For 12 crystals that contain lead, the table gives the mean nearest-neighbour distance, band gap and formation energy. These are calculated values, obtained with LAK in VASP 6.6.1.

```
crystal    structure  mean nearest-neighbour distance (Å)  band gap (eV)  formation energy (eV/atom)
SrPbO3        I4/mcm                                 2.27          0.471                       -1.97
CdPbP2         I-42d                                 2.64          0.000                       -0.01
CaHf2PbO6       Pmm2                                 2.11          3.907                       -3.30
BaPbPBr         Pmm2                                 2.95          0.414                       -1.04
CsPbI3          Cmcm                                 3.41          2.898                       -1.40
BaHf2PbO6       Pmm2                                 2.19          4.123                       -3.36
SrHf2PbO6       Pmm2                                 2.16          3.980                       -3.35
PbO2          rutile                                 2.19          0.000                       -1.02
HfTiPb2O6        R3m                                 2.07          3.106                       -2.81
SnPb3S4         C2/m                                 3.00          0.889                       -0.69
PbBIF4         F-43m                                 1.95          2.926                       -2.46
HfPbO3           R3m                                 2.12          3.676                       -2.96
```

On the whole, the band gap is smaller where the formation energy is higher, although this is a tendency and not a strict rule. SnPb3S4 and BaPbPBr go against the tendency. Although the formation energy of SnPb3S4 is higher (-0.69 eV/atom versus -1.04 eV/atom), its band gap is larger than that of BaPbPBr (0.889 eV versus 0.414 eV). Consider the series CaHf2PbO6 3.907 eV, SrHf2PbO6 3.980 eV, BaHf2PbO6 4.123 eV. Here one element is replaced by the next one down its group, and each time the band gap increases.